We calculated the bulk modulus, elastic constant C44 and elastic constant C11 of 16 crystals that contain lead with PET-MAD-S 1.6, using UPET, and the results are listed below. The mean atomic mass column is not computed by the method. It is fixed by the formula of each crystal.

```json
[
  {"crystal": "NbPb2", "structure": "P6_222", "bulk modulus (GPa)": 92, "C44 (GPa)": 43.11, "mean atomic mass (u)": 169, "C11 (GPa)": 149.4},
  {"crystal": "AlPd3Pb2", "structure": "R-3m", "bulk modulus (GPa)": 105, "C44 (GPa)": 12.34, "mean atomic mass (u)": 127, "C11 (GPa)": 140.6},
  {"crystal": "PdPtPbSb", "structure": "P3m1", "bulk modulus (GPa)": 99, "C44 (GPa)": 33.68, "mean atomic mass (u)": 158, "C11 (GPa)": 126.5},
  {"crystal": "BePbAs2", "structure": "R3m", "bulk modulus (GPa)": 57, "C44 (GPa)": 29.48, "mean atomic mass (u)": 92, "C11 (GPa)": 105.4},
  {"crystal": "MgPbSeS", "structure": "R3m", "bulk modulus (GPa)": 58, "C44 (GPa)": 38.34, "mean atomic mass (u)": 86, "C11 (GPa)": 96.1},
  {"crystal": "Ge5Pb", "structure": "I-4m2", "bulk modulus (GPa)": 54, "C44 (GPa)": 35.43, "mean atomic mass (u)": 95, "C11 (GPa)": 95.2},
  {"crystal": "SiGe2Pb", "structure": "R3m", "bulk modulus (GPa)": 55, "C44 (GPa)": 25.89, "mean atomic mass (u)": 95, "C11 (GPa)": 92.5},
  {"crystal": "SnPb6S7", "structure": "R-3m", "bulk modulus (GPa)": 56, "C44 (GPa)": 42.11, "mean atomic mass (u)": 113, "C11 (GPa)": 91.2},
  {"crystal": "Ag4PbP10", "structure": "R3m", "bulk modulus (GPa)": 59, "C44 (GPa)": 22.34, "mean atomic mass (u)": 63, "C11 (GPa)": 90.9},
  {"crystal": "Mg2Pb2As3P", "structure": "R3m", "bulk modulus (GPa)": 45, "C44 (GPa)": 18.15, "mean atomic mass (u)": 90, "C11 (GPa)": 78.0},
  {"crystal": "SiSn2Pb", "structure": "P3m1", "bulk modulus (GPa)": 43, "C44 (GPa)": 15.55, "mean atomic mass (u)": 118, "C11 (GPa)": 67.8},
  {"crystal": "MgPb3Te2Se2", "structure": "R3m", "bulk modulus (GPa)": 43, "C44 (GPa)": 29.42, "mean atomic mass (u)": 132, "C11 (GPa)": 67.7},
  {"crystal": "HgSnPb2Te4", "structure": "P4/mmm", "bulk modulus (GPa)": 39, "C44 (GPa)": 9.46, "mean atomic mass (u)": 156, "C11 (GPa)": 66.3},
  {"crystal": "Ge5Pb3", "structure": "P3m1", "bulk modulus (GPa)": 43, "C44 (GPa)": 1.16, "mean atomic mass (u)": 123, "C11 (GPa)": 59.3},
  {"crystal": "Si3Sn4Pb9", "structure": "P3m1", "bulk modulus (GPa)": 38, "C44 (GPa)": 13.68, "mean atomic mass (u)": 151, "C11 (GPa)": 57.9},
  {"crystal": "SiPb3", "structure": "R3m", "bulk modulus (GPa)": 38, "C44 (GPa)": 13.17, "mean atomic mass (u)": 162, "C11 (GPa)": 57.0}
]
```

If you compare pairs of crystals, the one with the higher elastic constant C11 mostly also has the higher bulk modulus. Not every pair follows this. For Ge5Pb the elastic constant C11 is 95.2 GPa and the bulk modulus is 54 GPa. For Ag4PbP10 they are 90.9 GPa and 59 GPa. So the higher elastic constant C11 here comes with the lower bulk modulus. Crystals that contain silicon (4 of them) have a mean elastic constant C11 of 68.8 GPa, whereas the other crystals average 97.2 GPa.

Keep in mind that not every crystal listed here has necessarily been made. Some are known only from calculations, and these calculations cannot show whether they can be made.